Below are the mean nearest-neighbour distance, Young's modulus and minimum optical phonon frequency of 11 crystals of space group R-3m. The calculations used SevenNet-0 as implemented in SevenNet 0.13.0.

| crystal | mean nearest-neighbour distance (Å) | Young's modulus (GPa) | min. optical phonon at Γ (cm⁻¹) |
|---|---|---|---|
| MgPtO2 | 1.97 | 85.02 | -55.2 |
| Ni4PtSi10 | 2.34 | 50.77 | 25.7 |
| GaIn3H12 | 1.86 | 36.15 | 42.2 |
| Co3Cu | 2.49 | 118.80 | 45.2 |
| BaZrN2 | 2.43 | 184.65 | 62.1 |
| CrMoN2 | 2.08 | 150.54 | 99.0 |
| YSc4N5 | 2.29 | 257.99 | 100.3 |
| Ni5Cu3 | 2.50 | 169.41 | 113.6 |
| Mg2Sc3GaO8 | 2.04 | 169.48 | 116.1 |
| HfNbB2 | 2.36 | 229.46 | 151.1 |
| Zn2Al3GaO8 | 1.95 | 215.59 | 165.9 |

Compared pair by pair, the crystal whose Young's modulus is higher usually has the higher minimum optical phonon frequency too. MgPtO2 and GaIn3H12 run counter to this tendency. The Young's modulus of MgPtO2 (85.02 GPa) exceeds that of GaIn3H12 (36.15 GPa), whereas the minimum optical phonon frequency of MgPtO2 (-55.2 cm⁻¹) is lower than that of GaIn3H12 (42.2 cm⁻¹). Also compare BaZrN2 with Ni5Cu3. Although the Young's modulus of BaZrN2 is higher (184.65 GPa versus 169.41 GPa), its minimum optical phonon frequency is lower (62.1 cm⁻¹ versus 113.6 cm⁻¹). The minimum optical phonon frequency is highest for Zn2Al3GaO8, at 165.9 cm⁻¹, and lowest for MgPtO2, at -55.2 cm⁻¹. Negative values in the phonon table mark imaginary frequencies. Such a frequency shows that the structure, as given, is not stable.